## The mean nearest-neighbour distance and density of crystals that contain phosphorus

Calculations with r2SCAN+D4 in VASP provided the mean nearest-neighbour distance and density of 7 crystals that contain phosphorus, which are listed in the table below. The mean atomic mass follows from the chemical formula, so it does not depend on the calculations.

```
crystal    structure  mean nearest-neighbour distance (Å)  mean atomic mass (u)  density (g/cm³)
Ca2PI           R-3m                               2.9802                    60              3.4
NaMgP         P4/nmm                               2.6820                    26              2.1
Ag5PS4Cl2       Amm2                               2.3305                    64              5.1
Ga4P3N         P-43m                               2.1528                    48              4.6
B2SbP            R3m                               2.0263                    44              4.9
AlB2PN2         P3m1                               1.7181                    18              3.3
P2O3           Fd-3m                               1.6511                    22              2.2
```

Of all entries, Ca2PI shows the largest mean nearest-neighbour distance and P2O3 the smallest, with values of 2.9802 Å and 1.6511 Å. A crystal with a higher mean atomic mass usually also has a larger mean nearest-neighbour distance, with some exceptions. One counterexample is Ga4P3N, whose mean atomic mass of 48 u is higher than that of NaMgP (26 u). Its mean nearest-neighbour distance of 2.1528 Å is nevertheless smaller than the 2.6820 Å found for NaMgP.